Formation energy and density of states near the Fermi level of crystals that contain gallium

revPBE calculations with SIESTA 5.4.2 were performed for 9 crystals that contain gallium, and the resulting formation energy and density of states near the Fermi level are given in the table. No conclusion on whether each of these crystals can be made is drawn from these calculations. Some of them exist only as models.

\begin{tabular}{lrr}
\hline
crystal & formation energy (eV/atom) & DOS within 0.2 eV of the Fermi level (states/eV per atom) \\
\hline
ScGaO3 (cubic perovskite) & -1.49 & 1.00 \\
LaGa2 (P6/mmm) & -0.69 & 0.53 \\
CaGa2 (P6/mmm) & -0.50 & 0.47 \\
ScGa2Ru (Heusler) & -0.48 & 0.45 \\
LuGaSn (Imma) & -0.28 & 0.52 \\
GaIn2As2N (Imm2) & -0.05 & 0.10 \\
Ga2SbAsP2 (Imm2) & -0.04 & 0.39 \\
GaCuAg5Sn (Pmm2) & 0.02 & 0.28 \\
GaBSb2 (P3m1) & 0.28 & 0.07 \\
\hline
\end{tabular}

The densities of states near the Fermi level range from 0.07 states/eV per atom for GaBSb2 to 1.00 states/eV per atom for ScGaO3. A broad inverse correlation between density of states near the Fermi level and formation energy is observed, with a higher density of states near the Fermi level mostly going together with a lower formation energy. An exception is provided by LuGaSn and CaGa2: LuGaSn has the higher density of states near the Fermi level (0.52 states/eV per atom against 0.47 states/eV per atom), yet its formation energy is higher (−0.28 eV/atom against −0.50 eV/atom).